For 10 crystals of space group Cmcm, the mean nearest-neighbour distance, longitudinal speed of sound and transverse speed of sound given below were obtained from r2SCAN calculations performed with the unnamed plane-wave code.

| crystal | mean nearest-neighbour distance (Å) | longitudinal speed of sound (km/s) | transverse speed of sound (km/s) |
|---|---|---|---|
| WO3 | 1.80 | 6.04 | 3.2 |
| Si | 2.34 | 8.47 | 4.9 |
| Hf3AlN | 2.36 | 5.16 | 3.1 |
| HfSi2 | 2.55 | 5.76 | 3.5 |
| Al2Ru | 2.57 | 7.10 | 4.0 |
| Li2In | 2.82 | 3.92 | 2.4 |
| ThRh | 2.86 | 3.52 | 1.4 |
| ThGa | 2.88 | 3.84 | 2.2 |
| ThPt | 3.01 | 3.40 | 1.4 |
| ThAu | 3.02 | 3.07 | 1.3 |

Of all entries, ThAu shows the largest mean nearest-neighbour distance, 3.02 Å, and WO3 the smallest, 1.80 Å. In general, a larger mean nearest-neighbour distance is accompanied by a lower longitudinal speed of sound. An exception is Al2Ru: its mean nearest-neighbour distance (2.57 Å) is larger than that of Hf3AlN (2.36 Å), yet its longitudinal speed of sound (7.10 km/s) is higher than that of Hf3AlN (5.16 km/s). Despite a similar mean nearest-neighbour distance, 2.34 Å for Si and 2.36 Å for Hf3AlN, the two crystals differ considerably in longitudinal speed of sound: 8.47 km/s and 5.16 km/s.